Distance to the site's neighbours and change in volume per atom in zinc-doped crystals

This table holds distance to the site's neighbours and change in volume per atom of 8 zinc-doped crystals. Each value is an r2SCAN result from VASP.

| crystal | crystal structure | defect | mean distance to neighbours (Å) | change in volume (%) |
|---|---|---|---|---|
| InCu7O4 | C2/m | Zn-doped, cell of 24 atoms | 1.94 | -0.818 |
| Ga2B3N5 | Cm | Zn-doped, cell of 30 atoms | 1.95 | -0.341 |
| IrO2 | rutile | Zn-doped, cell of 24 atoms | 2.03 | -0.124 |
| AlGa2InSb3P | Pm | Zn-doped, cell of 32 atoms | 2.58 | -0.770 |
| AlInAs2 | P-3m1 | Zn-doped, cell of 36 atoms | 2.69 | 0.039 |
| Al3Ru2 | I4/mmm | Zn-doped, cell of 25 atoms | 2.79 | 0.109 |
| MgAu | CsCl type | Zn-doped, cell of 32 atoms | 2.86 | -0.030 |
| ZrAl3 | I4/mmm | Zn-doped, cell of 32 atoms | 2.89 | -0.067 |

As a rule, where the change in volume per atom is larger, the distance to the site's neighbours is larger too. The tendency does not always hold. For Zn-doped AlInAs2, the change in volume per atom is larger than for Zn-doped ZrAl3 (0.039 % against -0.067 %), and still its distance to the site's neighbours is smaller (2.69 Å against 2.89 Å). Zn-doped ZrAl3 has the largest distance to the site's neighbours in the table, 2.89 Å. Zn-doped InCu7O4 has the smallest, 1.94 Å.